For 12 crystals that contain tungsten, the volumes per atom were computed with GPAW using LDA. The values are collected in the table below. Strictly speaking, the mean atomic mass is not an outcome of the calculations but a consequence of the composition given by the formula.

| crystal | mean atomic mass (u) | volume per atom (Å³) |
|---|---|---|
| Ta3WN4 (P-3m1) | 97.84 | 10.210 |
| TiFe8WMo2 (P3m1) | 72.53 | 11.398 |
| TaNbW2S8 (Cmmm) | 74.83 | 18.575 |
| WMoSi3Ge (P4mm) | 72.78 | 13.483 |
| Al5W (P6_322) | 53.12 | 14.827 |
| TaW2N3 (R32) | 98.44 | 10.015 |
| WAs2 (C2/m) | 111.23 | 16.401 |
| RuW3 (Cu3Au type) | 163.15 | 14.905 |
| WP2 (P6_3/mmc) | 81.93 | 15.990 |
| RuW (Cmmm) | 142.45 | 14.272 |
| Sr2NbWO6 (P4/m) | 54.80 | 12.278 |
| W2B (I4/mcm) | 126.16 | 11.883 |

The largest volume per atom in the table, 18.575 Å³, belongs to TaNbW2S8, whereas TaW2N3 has the smallest, 10.015 Å³. In this set, knowing the volume per atom of a crystal says little about its mean atomic mass. Between Al5W and RuW3, the volume per atom hardly differs (14.827 Å³ compared with 14.905 Å³), while the mean atomic mass differs markedly (53.12 u compared with 163.15 u). With LDA, volumes usually come out a little too small, and densities a little too high as a result.